## Point defects in crystals that contain oxygen: change in volume per atom, maximum atomic spin moment and gap between filled and empty levels

Below are 9 point defects in crystals that contain oxygen. For each one, the table shows the change in volume per atom, maximum atomic spin moment and gap between filled and empty levels that come out of our r2SCAN calculations in the unnamed plane-wave code.

| crystal | crystal structure | defect | change in volume (%) | max. spin moment of an atom (μB) | gap between filled and empty levels (eV) |
|---|---|---|---|---|---|
| Sc2O3 | R-3c | 3.57% Pb | 1.12 | 0.15 | 0.567 |
| LaVO4 | I4_1/amd | Ti-doped, cell of 36 atoms | 0.75 | 0.16 | 0.000 |
| Na3VO4 | I-42m | Sn-doped, cell of 32 atoms | 3.04 | 0.20 | 0.000 |
| CaGe2O5 | Pbam | In-doped, cell of 32 atoms | 3.88 | 0.22 | 0.000 |
| Ca2SnO4 | Pbam | Au-doped, cell of 28 atoms | 0.19 | 0.33 | 0.605 |
| Lu4S5O | C2 | 5% As | 0.71 | 0.39 | 0.934 |
| ZrHfTi2O8 | Cmm2 | 25% V | -0.78 | 0.81 | 0.669 |
| LiNbO3 | R3c | 12.5% K | 3.90 | 0.82 | 0.000 |
| Ni2SiO4 | spinel | Fe-doped, cell of 28 atoms | 0.85 | 3.54 | 0.452 |

Of all these crystals, ZrHfTi2O8 with 25% V shows the smallest change in volume per atom at -0.78 %, while LiNbO3 with 12.5% K reaches 3.90 %, the largest change in volume per atom here. When the gap between filled and empty levels goes up, the change in volume per atom mostly goes down. Sc2O3 with 3.57% Pb breaks this: its gap between filled and empty levels is 0.567 eV against 0.000 eV for Ti-doped LaVO4, so it has the larger gap between filled and empty levels, yet its change in volume per atom of 1.12 % is larger than the 0.75 % of Ti-doped LaVO4.